Outward shift of the neighbours, maximum shift of a host atom and defect formation energy computed for a set of phosphorus vacancies

We ran PBEsol calculations in VASP on 13 phosphorus vacancies and collected their outward shift of the neighbours, maximum shift of a host atom and defect formation energy in the table below.

```
crystal    crystal structure                                                                defect  mean outward shift of neighbours (Å)  max. shift of a host atom (Å)  defect formation energy (eV)
BaRu2P2               I4/mmm                                           P vacancy, cell of 24 atoms                                  0.01                           0.04                         4.981
TaNb3P4                   Cm                             P vacancy (site 1 of 4), cell of 23 atoms                                  0.01                           0.04                         4.535
Co2P                  I4/mmm  P vacancy, +1.5% biaxial strain in the (001) plane, cell of 23 atoms                                 −0.06                           0.06                         4.438
CaLiP                  P-62m                   P vacancy (next to 3 Ca and 6 Li), cell of 26 atoms                                  0.05                           0.09                         4.159
NiP3                    Im-3                                           P vacancy, cell of 31 atoms                                 −0.02                           0.18                         1.323
Ga4As3P                P-43m                                           P vacancy, cell of 31 atoms                                 −0.20                           0.20                         3.488
TiOsP                  P-62m                   P vacancy (next to 3 Os and 6 Ti), cell of 26 atoms                                 −0.12                           0.29                         3.913
GaP                     R-3m                                           P vacancy, cell of 27 atoms                                 −0.26                           0.44                         2.551
AlGa3AsP3                R3m                             P vacancy (site 3 of 3), cell of 31 atoms                                 −0.15                           0.47                         3.220
GaIn2P3                 Imm2                   P vacancy (next to 2 Ga and 2 In), cell of 29 atoms                                 −0.07                           0.49                         2.903
Al5As3P2                  Cm                             P vacancy (site 1 of 2), cell of 29 atoms                                 −0.23                           0.54                         4.096
GaIn2SbP2               P3m1                             P vacancy (site 4 of 4), cell of 35 atoms                                 −0.07                           0.84                         2.285
GaIn2AsP2               P3m1                   P vacancy (next to 3 Ga and 1 In), cell of 23 atoms                                 −0.21                           1.08                         2.347
```

Averaged over the 3 crystals that contain indium, the maximum shift of a host atom is 0.80 Å, compared with 0.23 Å for the remaining ones. Where the outward shift of the neighbours is larger, the maximum shift of a host atom is usually smaller. For the P vacancy in GaIn2SbP2 and the P vacancy in GaP the rule breaks down. The outward shift of the neighbours is −0.07 Å for the P vacancy in GaIn2SbP2 and −0.26 Å for the P vacancy in GaP, while the maximum shift of a host atom is 0.84 Å for the P vacancy in GaIn2SbP2 and 0.44 Å for the P vacancy in GaP, so the maximum shift of a host atom of the P vacancy in GaIn2SbP2 is larger. All defects here are neutral. Their energies refer to atoms exchanged with the pure elements.